Density and volume per atom for crystals of space group P-62m

Covered here: 7 crystals of space group P-62m, each with its density and volume per atom as calculated by PET-OMat-S in UPET.

```
crystal     density (g/cm³)  volume per atom (Å³)
K5NaSe3                2.22                37.813
MnCrNi2As2             7.77                13.327
MnFeAs                 7.84                13.110
ThInNi                10.35                21.688
HfGaCo                11.14                15.255
AlRuW                 11.56                14.938
GaAu6Si2              13.98                17.252
```

Between density and volume per atom, the table shows no evident link. To obtain density in g/cm³, divide the mean atomic mass in u by the volume per atom in Å³ and multiply by 1.6605.